This memo covers 8 point defects in crystals that contain silver. For each, maximum gap near the Fermi level and maximum atomic spin moment were calculated with r2SCAN, using the unnamed plane-wave code. Structures were not relaxed in these runs. They had been relaxed earlier with PBEsol.

\begin{tabular}{lrrrr}
\hline
crystal & crystal structure & defect & max. gap near the Fermi level (eV) & max. spin moment of an atom (μB) \\
\hline
AgMo2BiO8 & I-4 & Pb-doped, cell of 48 atoms & 2.145 & 0.1 \\
Cs2AlAgCl6 & Fm-3m & Ag vacancy, cell of 39 atoms & 3.263 & 0.1 \\
RbKAlAgF6 & F-43m & F vacancy, cell of 39 atoms & 1.974 & 0.2 \\
LiTa2AgO6 & R3 & Sn-doped, cell of 40 atoms & 2.767 & 0.2 \\
Ag5PS4Cl2 & Amm2 & Sb-doped, cell of 36 atoms & 0.676 & 0.2 \\
Ti3Ag2P6TeO24 & R3 & P vacancy (site 2 of 2), cell of 35 atoms & 1.427 & 0.4 \\
AgAuO & Cmme & Ni-doped, cell of 24 atoms & 0.696 & 0.9 \\
LuV4AgO12 & P-1 & V interstitial, cell of 37 atoms & 0.574 & 1.0 \\
\hline
\end{tabular}

The maximum gap near the Fermi level ranges from 0.574 eV for the V interstitial in LuV4AgO12 to 3.263 eV for the Ag vacancy in Cs2AlAgCl6. Sorting by maximum gap near the Fermi level roughly reverses the order by maximum atomic spin moment. A larger maximum gap near the Fermi level mostly means a smaller maximum atomic spin moment. The trend fails for the P vacancy in Ti3Ag2P6TeO24 and Sb-doped Ag5PS4Cl2. Of the two, the P vacancy in Ti3Ag2P6TeO24 has the larger maximum gap near the Fermi level, at 1.427 eV against 0.676 eV. Yet its maximum atomic spin moment of 0.4 μB is larger than the 0.2 μB of Sb-doped Ag5PS4Cl2.